**Computed mean nearest-neighbour distance, formation energy and density of states near the Fermi level for crystals of space group P-6m2 that contain platinum**

In a series of VASP calculations with PBE, the mean nearest-neighbour distance, formation energy and density of states near the Fermi level were determined for 9 crystals of space group P-6m2 that contain platinum, and the table summarizes the outcome.

```
crystal     mean nearest-neighbour distance (Å)  formation energy (eV/atom)  DOS within 0.2 eV of the Fermi level (states/eV per atom)
Al6CoPt                                   2.466                     -0.4392                                                        0.4
Ni2Pt2SiGe                                2.470                     -0.3496                                                        0.6
Pt4Si3Pb3                                 2.572                     -0.2208                                                        0.5
Mn6PtIr                                   2.435                     -0.1801                                                        0.8
CoCuPt2                                   2.651                     -0.0823                                                        1.0
Cu6PtRh                                   2.602                     -0.0303                                                        0.6
PtRu5                                     2.642                      0.0076                                                        1.0
PdPt5                                     2.760                      0.0423                                                        1.9
CoCu6Pt                                   2.576                      0.0454                                                        0.8
```

At the upper end of the mean nearest-neighbour distance values stands PdPt5 with 2.760 Å, and at the lower end stands Mn6PtIr with 2.435 Å. As a rule, though not without exceptions, the crystals with a larger mean nearest-neighbour distance are also those with a higher density of states near the Fermi level. An exception to the trend appears when Pt4Si3Pb3 is compared with Mn6PtIr. The mean nearest-neighbour distance of Pt4Si3Pb3, 2.572 Å, is larger than that of Mn6PtIr, 2.435 Å, and still its density of states near the Fermi level is lower, 0.5 states/eV per atom against 0.8 states/eV per atom.